Calculated density, bulk modulus and shear modulus of crystals that contain calcium

In the table, 13 crystals that contain calcium are given with their density, bulk modulus and shear modulus, which were obtained from rigid-ion Morse calculations in LAMMPS. No calculation is needed for the mean atomic mass, which is given by the formula.

```
crystal	density (g/cm³)	bulk modulus (GPa)	mean atomic mass (u)	shear modulus (GPa)
SrCa2O3 (Immm)	3.8	77	35.96	24.97
Ba3SrCa2O6 (P-62m)	5.3	71	56.31	33.22
CaLi2SiO4 (P3_121)	2.7	97	18.25	35.23
Sr4CaO5 (I4/m)	4.8	82	47.06	44.96
SrCa3O4 (R-3m)	3.9	107	33.98	58.51
Ba3CaTi4O12 (Im-3m)	5.6	165	41.78	86.45
Ba2CaSn3O9 (P-3m1)	6.6	155	54.32	90.28
BaCaZr2O6 (Pmm2)	5.2	170	45.59	93.43
CaZrO3 (Imma)	4.5	187	35.86	94.51
BaCaTi2O6 (Fm-3m)	5.0	168	36.91	95.37
CaMgTi2O6 (Imm2)	3.9	186	25.61	96.29
SrCaTi2O6 (P4/mmm)	4.5	173	31.94	99.36
CaZrAl2O6 (P4/mmm)	4.8	214	28.13	107.47
```

Of all crystals in the table, CaLi2SiO4 has the lowest density (2.7 g/cm³) and Ba2CaSn3O9 the highest (6.6 g/cm³). Crystals with a higher density tend to have a higher mean atomic mass as well. An exception is found for CaZrAl2O6 and SrCa2O3: the density of CaZrAl2O6 is higher (4.8 g/cm³ against 3.8 g/cm³), yet its mean atomic mass is lower (28.13 u against 35.96 u). SrCa2O3 is less dense than CaZrAl2O6 even though its atoms are heavier. This is because they take up more room, with a volume per atom of 15.864 Å³ against 9.820 Å³. Since density is the mean atomic mass divided by the volume per atom, the larger volume outweighs the heavier atoms. The 5 crystals that contain barium have a mean density of 5.5 g/cm³, the others one of 4.1 g/cm³.